The table lists the elastic constant C44, longitudinal speed of sound, elastic constant C11 and maximum zone-centre phonon frequency without LO shift of 9 crystals of three elements. We calculate all values with PET-OMAD-S in UPET 0.3.1.

```
crystal   structure  C44 (GPa)  longitudinal speed of sound (km/s)  C11 (GPa)  max. phonon at Γ, no LO shift (cm⁻¹)
Li6MgCl8      Fm-3m       20.2                                4.95      50.99                                394.55
AgInTe2         R3m        8.5                                3.01      62.02                                185.89
CdPb2Te3      P-3m1       24.3                                2.85      63.74                                115.10
Hg2TeSe         R3m       10.2                                2.76      65.81                                159.28
Mg3HgS4       P-4m2       25.0                                4.68      84.61                                377.34
Ti2NbAl5     P4/mmm       89.1                                6.89     172.21                                326.71
Sc3AlC        Pm-3m       76.7                                7.98     217.51                                450.23
TaNbW2        F-43m       65.7                                4.42     318.70                                228.46
WMoC2         P-3m1      295.4                                7.52     607.11                                729.83
```

WMoC2 has the highest elastic constant C11 in the table (607.11 GPa), and Li6MgCl8 has the lowest elastic constant C11 (50.99 GPa). The elastic constant C11 and the elastic constant C44 mostly rise together: a higher elastic constant C11 usually comes with a higher elastic constant C44. TaNbW2 does not follow this trend. Its elastic constant C11 is higher than that of Ti2NbAl5 (318.70 GPa against 172.21 GPa), but its elastic constant C44 is lower (65.7 GPa against 89.1 GPa).